We calculate the distance to the site's neighbours, maximum atomic spin moment and change in volume per atom of 21 point defects in crystals that contain chromium with PBEsol in the unnamed plane-wave code, and the table below gives the results.

| crystal | crystal structure | defect | mean distance to neighbours (Å) | max. spin moment of an atom (μB) | change in volume (%) |
|---|---|---|---|---|---|
| Li2CrO4 | Cmcm | 25% V | 1.71 | 0.2 | 0.7 |
| Sr2CrClO4 | Pbcm | Se-doped, cell of 32 atoms | 3.48 | 0.6 | −0.2 |
| Cr2WP3 | P-6m2 | Fe-doped, cell of 24 atoms | 2.29 | 1.2 | 0.0 |
| Sr2CrO4 | I4/mmm | Al-doped, cell of 35 atoms | 1.92 | 1.3 | −0.3 |
| MgCrF6 | R-3 | In-doped, cell of 32 atoms | 2.07 | 1.4 | 4.4 |
| CrRh3 | Cu3Au type | 8.33% Pt | 2.67 | 1.8 | 0.8 |
| ZrTi5CrN7 | I4mm | 10% Fe | 2.09 | 1.9 | −1.0 |
| ThCr2Si2 | I4/mmm | Hf-doped, cell of 25 atoms | 3.13 | 1.9 | −3.3 |
| Hf2CrCN2 | P3m1 | 25% Pb | 2.77 | 1.9 | 9.1 |
| CrIn2TeO8 | Cmmm | Br-doped, cell of 24 atoms | 2.32 | 2.1 | 5.3 |
| VCrO3 | R3c | Cd-doped, cell of 40 atoms | 2.21 | 2.1 | 2.6 |
| ZrTi3CrN5 | I4mm | 6.67% Sn | 2.16 | 2.1 | 1.4 |
| CrBO3 | R-3c | Co-doped, cell of 40 atoms | 1.94 | 2.4 | −1.3 |
| CrCuS2 | R3m | Sn-doped, cell of 28 atoms | 2.65 | 2.5 | 3.1 |
| Rb3Cr2Cl9 | P6_3/mmc | W-doped, cell of 28 atoms | 2.40 | 2.5 | 0.1 |
| CrNiSe2 | P-3m1 | S-doped, cell of 36 atoms | 2.28 | 2.6 | −0.6 |
| Cr2FeS4 | spinel | Co-doped, cell of 28 atoms | 2.28 | 2.6 | −1.7 |
| MnCrSb2 | Pnnm | 12.5% V | 2.72 | 2.9 | 0.4 |
| CrF2 | P2_1/c | 12.5% O, −1.2% biaxial strain in the (100) plane | 1.90 | 3.0 | −7.9 |
| CrReO4 | P-43m | In-doped, cell of 48 atoms | 2.36 | 3.1 | 4.4 |
| MgMnCr4Se8 | F-43m | Cd-doped, cell of 28 atoms | 2.73 | 4.0 | 1.7 |

No clear tendency connects change in volume per atom and distance to the site's neighbours in the table. Of all entries, Se-doped Sr2CrClO4 shows the largest distance to the site's neighbours (3.48 Å) and Li2CrO4 with 25% V the smallest distance to the site's neighbours (1.71 Å).